Calculated with r2SCAN in GPAW 26.7.0: Poisson's ratio and volume per atom for 13 crystals of three elements. The mean atomic mass column comes from the formula, not from the calculations.

```
crystal          structure  mean atomic mass (u)  Poisson's ratio  volume per atom (Å³)
CsPbI3                Cmcm                144.16            0.307                46.998
Pb2SeS                R-3m                131.36            0.264                27.926
ScPtSb        half-Heusler                120.60            0.291                21.394
AlGaAu        half-Heusler                 97.89            0.369                18.345
CsHgCl3   cubic perovskite                 87.97            0.330                30.334
NaSnSb              P6_3mc                 87.82            0.249                31.758
Ga2TeSe2            I4_1md                 85.00            0.212                29.062
GaAgSe2              P-4m2                 83.88            0.365                24.884
LaAl3Ag2            P6/mmm                 72.60            0.249                19.842
NbFeP         half-Heusler                 59.91            0.276                14.140
Si3Ge2C             Cmc2_1                 40.25            0.198                16.871
NaBeAs            P6_3/mmc                 35.64            0.192                18.764
NaLi2P             Heusler                 16.96            0.203                15.210
```

A higher Poisson's ratio generally goes with a higher mean atomic mass here, though not in every case. GaAgSe2 and Pb2SeS go against this: GaAgSe2 has the higher Poisson's ratio (0.365 against 0.264) but the lower mean atomic mass (83.88 u against 131.36 u). Mean Poisson's ratio: 0.215 for the 3 crystals that contain sodium, 0.286 for the others.